The numbers below are calculated, not measured. They give maximum shift of a host atom and outward shift of the neighbours for 14 point defects in crystals that contain copper, from r2SCAN runs in the unnamed code.

```
crystal,crystal structure,defect,max. shift of a host atom (Å),mean outward shift of neighbours (Å)
TaCu3Se4,P-43m,"Cu vacancy, cell of 31 atoms",0.047,0.018
CuPd7,Fm-3m,"Pd vacancy (next to 2 Cu and 10 Pd), cell of 31 atoms",0.064,-0.048
BaCuAs,P6_3/mmc,"Ba vacancy, cell of 23 atoms",0.068,-0.024
Al4CoCu2Ir,Cmm2,"Ir-on-Cu antisite, cell of 32 atoms",0.091,0.021
Cu3Sn,P6_3/mmc,"Cu vacancy, cell of 23 atoms",0.100,-0.022
Zn2InCuSe4,I-42m,"Zn vacancy, cell of 31 atoms",0.118,-0.106
Ba2YCu3O8,P4/mmm,"O vacancy (site 3 of 3), cell of 27 atoms",0.157,0.059
Cu6SnO8,Fm-3m,"Cu vacancy, cell of 29 atoms",0.192,0.190
Cu3AuSn4,P2/m,"Sn-on-Cu antisite (site 1 of 3), cell of 32 atoms",0.228,0.178
Al2Cu,Cmcm,"Al vacancy (next to 6 Al and 6 Cu), cell of 35 atoms",0.508,-0.062
InCuSe2,P-4m2,"Se vacancy, cell of 31 atoms",0.589,0.062
Ba4Cu2S3O3,Cm,"Ba vacancy (site 4 of 4), cell of 35 atoms",0.620,0.300
GaCuSeS,Cc,"Se vacancy, +0.75% biaxial strain in the (001) plane, cell of 31 atoms",0.622,0.036
NaCu7O4,C2/m,"O vacancy (3-fold site), cell of 23 atoms",0.645,-0.201
```

The O vacancy in NaCu7O4 has the largest maximum shift of a host atom, at 0.645 Å. The Cu vacancy in TaCu3Se4 has the smallest, at 0.047 Å. I looked for a relation between outward shift of the neighbours and maximum shift of a host atom. In this table there isn't a clear one.